**Table of refractive index and band gap for crystals of space group C2/m**

Listed here are 8 crystals of space group C2/m with their refractive index and band gap. The values were calculated with r2SCAN+D3(BJ)-ATM, using the unnamed code. Structural relaxation had been carried out earlier with r2SCAN.

```
crystal	long-wavelength refractive index	band gap (eV)
Mg2SiGeO6	1.8	4.6
Sc2Ge2O7	1.9	5.1
NbAlO4	2.0	4.0
YNbO4	2.0	3.8
LaNbO4	2.0	3.7
LuYO3	2.0	4.7
La2YCu3O6	2.1	2.8
Ac4AsPH4Br2	2.6	1.9
```

The refractive index is highest for Ac4AsPH4Br2 and lowest for Mg2SiGeO6, the two values being 2.6 and 1.8. The band gap and the refractive index broadly move in opposite directions: where the former is larger, the latter is usually lower. Compared with Mg2SiGeO6, Sc2Ge2O7 has the larger band gap (5.1 eV against 4.6 eV) and yet the higher refractive index (1.9 against 1.8).